# Elastic constant C12, elastic constant C44 and maximum zone-centre phonon frequency without LO shift of crystals of space group P3m1 that contain phosphorus

For 10 crystals of space group P3m1 that contain phosphorus I calculated the elastic constant C12, elastic constant C44 and maximum zone-centre phonon frequency without LO shift with PET-MAD-S 1.6, using UPET, and collected the results below.

```
crystal     C12 (GPa)  C44 (GPa)  max. phonon at Γ, no LO shift (cm⁻¹)
AlGa3In2P6         51      33.63                                   452
B4PN3             118     237.56                                  1156
In4SbAs2P          40      21.22                                   304
Al4SbAs2P          45      31.60                                   428
Ga2PN              72      53.51                                   573
Ca2PCl             23       2.09                                   273
Ga4SbAs2P          41      33.55                                   351
Al6AsP5            47      41.00                                   482
Nb5MoP3C3         127     117.80                                   638
Na4PI2N            30      10.41                                  1015
```

The elastic constant C44 runs from 2.09 GPa for Ca2PCl up to 237.56 GPa for B4PN3. Elastic constant C12 and elastic constant C44 tend to move together here. The crystals with a higher elastic constant C12 mostly show a higher elastic constant C44.

AlGa3In2P6 and Al6AsP5 go against this. AlGa3In2P6 has the higher elastic constant C12 of the two (51 GPa against 47 GPa), yet its elastic constant C44 is lower: 33.63 GPa against 41.00 GPa. For the 3 crystals that contain nitrogen, the elastic constant C44 averages 100.49 GPa. The others average 40.13 GPa.